### Properties of crystals that contain nickel: density and mean nearest-neighbour distance

Using CP2K, the density and mean nearest-neighbour distance of 20 crystals that contain nickel were calculated with LDA. The results are tabulated below. No calculation is involved in the mean atomic mass, which is fixed by the formula.

```
crystal                density (g/cm³)  mean nearest-neighbour distance (Å)  mean atomic mass (u)
CoNi2B3 (C2/m)                   7.669                                1.907                 34.79
Co2Ni2Si3Ge (Pm)                 7.027                                2.244                 49.02
ZrNiSn (half-Heusler)            8.236                                2.601                 89.54
In3Ni2 (P-3m1)                   9.092                                2.589                 92.37
NiSi (rock salt)                 5.797                                2.316                 43.39
TiNiSn (half-Heusler)            7.664                                2.512                 75.09
Y2MgNiAg (Cmmm)                  5.923                                2.743                 73.74
CoNi3SiGe (P3m1)                 8.782                                2.297                 55.95
Co3NiGe4 (R3)                    9.331                                2.342                 65.75
CoNiSi4 (C2/m)                   5.165                                2.274                 38.33
CoNi3Si2 (P2_1/m)                7.869                                2.264                 48.53
Ni3O4 (Fd-3m)                    6.432                                1.866                 34.30
CoNi3Si8 (Pmmm)                  5.108                                2.283                 38.31
NiSi3P4 (I-42m)                  3.291                                2.171                 33.36
NiSb (zinc blende)               6.895                                2.417                 90.23
NiGe (Pnma)                      8.609                                2.286                 65.66
Ni2NCl (P-4m2)                   5.791                                1.934                 41.71
NiSBr (Pmmn)                     4.994                                2.263                 56.89
Al4CoNi (R-3m)                   4.382                                2.395                 37.59
NiHg (CsCl type)                14.974                                2.653                129.64
```

Y2MgNiAg shows the largest mean nearest-neighbour distance of the table and Ni3O4 the smallest. In general, the mean nearest-neighbour distance is larger where the mean atomic mass is higher.

An exception is seen for NiSBr and Al4CoNi: NiSBr has the higher mean atomic mass of the two (56.89 u against 37.59 u), yet its mean nearest-neighbour distance is smaller (2.263 Å against 2.395 Å). Another exception is found for Co2Ni2Si3Ge and CoNi3Si8. Although Co2Ni2Si3Ge has the higher mean atomic mass (49.02 u against 38.31 u), its mean nearest-neighbour distance of 2.244 Å is smaller than that of CoNi3Si8 (2.283 Å).